Listed here are bulk modulus, effective electron mass and band gap for 14 crystals that contain oxygen. The values were obtained from calculations with PBEsol in the unnamed code.

```
crystal     structure  bulk modulus (GPa)  electron mass (mₑ)  band gap (eV)
NaCu7O4          C2/m                  98                 1.8           0.87
YTaO4          Pmn2_1                 104                 1.0           4.42
Ti3GeO8          C2/m                 228                 0.8           1.41
SnC2O6             C2                  99                 0.7           2.70
AlInCu2O4        C2/m                 154                 0.5           0.92
Si2N2O         Cmc2_1                 125                 0.5           4.94
ScInO3            R-3                 177                 0.4           3.23
LiAl5O8          Pmna                 204                 0.4           4.94
ScTaPb2O6      P2_1/c                 169                 0.4           2.55
Al5CuO8          Pmna                 214                 0.4           0.30
Cs4AgAu3O4       Fmm2                  26                 0.3           1.25
Sr3PbO4         Pm-3m                  96                 0.3           1.47
Ca2In2O5         Pmm2                  93                 0.3           1.29
TaAlPb2O6       Fm-3m                 188                 0.3           2.62
```

The bulk modulus and the effective electron mass do not appear to be related in any clear way here. A similar bulk modulus, 98 GPa for NaCu7O4 and 99 GPa for SnC2O6, is accompanied by a clearly different effective electron mass: 1.8 mₑ and 0.7 mₑ respectively.

Band gaps are usually underestimated by PBEsol relative to measurement.